We calculated the density and volume per atom of 10 crystals of space group P6/mmm using PBE as implemented in the unnamed code. The table below collects the values. The column of mean atomic masses derived from the formulas, not from the calculations.

\begin{tabular}{lrrr}
\hline
crystal & density (g/cm³) & mean atomic mass (u) & volume per atom (Å³) \\
\hline
Si4N & 2.68 & 25.3 & 15.67 \\
ZrC4 & 4.38 & 27.9 & 10.57 \\
Sr2MgAl3 & 2.54 & 46.7 & 30.58 \\
WSi3C2 & 5.67 & 48.7 & 14.27 \\
Zn2F & 5.14 & 49.9 & 16.12 \\
LuPdO2 & 7.79 & 78.3 & 16.71 \\
Cs3N & 3.68 & 103.2 & 46.53 \\
ZrHf2Ge3 & 5.69 & 111.0 & 32.40 \\
Rb2Re & 6.38 & 119.0 & 30.96 \\
BiSb2Se & 7.62 & 132.9 & 28.95 \\
\hline
\end{tabular}

The mean atomic mass and the density tended to go up together in this table. Not every pair followed this tendency. Cs3N had the higher mean atomic mass (103.2 u against 48.7 u for WSi3C2), yet its density was lower: 3.68 g/cm³ against 5.67 g/cm³. The lower density of Cs3N came entirely from how much room its atoms took up: 46.53 Å³ per atom, while WSi3C2 needed only 14.27 Å³. That outweighed the heavier atoms of Cs3N, because density is mean atomic mass divided by volume per atom. The highest density belonged to LuPdO2 (7.79 g/cm³), the lowest to Sr2MgAl3 (2.54 g/cm³).

Calculations with PBE tend to produce slightly too large volumes, which makes the densities come out slightly low.